Overview of mean nearest-neighbour distance and surface energy in films that contain titanium

The values of mean nearest-neighbour distance and surface energy shown here for 7 films that contain titanium come from rigid-ion Morse calculations carried out in LAMMPS.

```
crystal         crystal structure    film  mean nearest-neighbour distance (Å)  surface energy (J/m²)
Sc2TiSiO7(010)                 Cm   8.8 Å                               1.7522                   1.52
MgTi2O5(001)                 Cmcm  10.1 Å                               1.8402                   1.41
MgTiO3(100)                  C2/m  12.7 Å                               1.8416                   0.69
Li2TiO3(010)                 C2/c   4.3 Å                               1.8893                   2.24
TiO2(001)                I4_1/amd  12.1 Å                               1.9196                   1.31
TiZnO3(0001)                  R-3  18.4 Å                               1.9235                   0.98
CaTiO3(100)                  Pnma   8.2 Å                               1.9742                   1.67
```

Set against each other, the surface energy and the mean nearest-neighbour distance of these crystals show no clear connection. In this set, Sc2TiSiO7(010) has the smallest mean nearest-neighbour distance, at 1.7522 Å, and CaTiO3(100) the largest mean nearest-neighbour distance, at 1.9742 Å.